Comparing net spin moment per atom and density of states near the Fermi level across crystals of space group P2/m

For this part of the report we calculated the net spin moment per atom and density of states near the Fermi level of 7 crystals of space group P2/m using WC in GPAW, and the results are collected in the table. The structures we used were relaxed beforehand with a different method, PBEsol. Only the mean atomic mass is not a calculated result here. It follows from the formula alone.

```
crystal     mean atomic mass (u)  net moment per atom (μB)  DOS within 0.2 eV of the Fermi level (states/eV per atom)
Co4PdPt2Ir                   116                     1.054                                                      1.124
Co4PdPt2Rh                   104                     1.097                                                      1.108
MnFe2Ni3                      57                     1.408                                                      1.011
Co2CuAg3                      84                     0.560                                                      0.900
Co3Ni                         59                     1.367                                                      0.829
MnFePd3Pt3                   127                     1.066                                                      0.772
MnFeNi3Pd3                    76                     1.179                                                      0.692
```

- When we compare the net spin moment per atom with the mean atomic mass, we see that a larger net spin moment per atom usually comes with a lower mean atomic mass.
- This does not hold for MnFePd3Pt3 and Co2CuAg3, though: the net spin moment per atom of MnFePd3Pt3 is larger (1.066 μB compared with 0.560 μB), yet its mean atomic mass is higher than that of Co2CuAg3 (127 u compared with 84 u).
- On average, the net spin moment per atom is 1.318 μB for the 3 crystals that contain nickel and 0.944 μB for the rest.
- Looking at the net spin moment per atom, the two ends are MnFe2Ni3 (1.408 μB) and Co2CuAg3 (0.560 μB).